Net spin moment per atom, formation energy and volume per atom for a set of crystals that contain gadolinium

Listed: net spin moment per atom, formation energy and volume per atom of 8 crystals that contain gadolinium, computed with PBE+U in VASP. The mean atomic mass is given by the chemical formula alone and was not calculated.

| crystal | mean atomic mass (u) | net moment per atom (μB) | formation energy (eV/atom) | volume per atom (Å³) |
|---|---|---|---|---|
| CaGd2HgO5 (I4/mcm) | 71 | 1.6 | −2.706 | 15.07 |
| BaGd2MnO5 (P4/mbm) | 65 | 0.0 | −3.133 | 14.87 |
| Gd3Ga9Pt2 (Immm) | 106 | 1.5 | −0.671 | 19.09 |
| Ba2GdWO6 (I4/mmm) | 71 | 0.0 | −3.119 | 15.82 |
| Gd12Co6Sn (Im-3) | 124 | 4.5 | −0.218 | 25.01 |
| EuGdBr5 (C2/c) | 101 | 2.0 | −2.279 | 30.09 |
| GdMg2Cd5 (Cmcm) | 96 | 0.0 | −0.152 | 23.59 |
| Gd3RuO7 (Cmcm) | 62 | 0.0 | −3.137 | 13.45 |

GdMg2Cd5 has the highest formation energy in the table, at −0.152 eV/atom. Gd3RuO7 has the lowest, at −3.137 eV/atom. A higher mean atomic mass mostly goes with a higher formation energy here. The trend is not followed by Gd3Ga9Pt2 and GdMg2Cd5. The mean atomic mass of Gd3Ga9Pt2 is higher (106 u, against 96 u for GdMg2Cd5), while the formation energy of Gd3Ga9Pt2, at −0.671 eV/atom, is lower than the −0.152 eV/atom of GdMg2Cd5.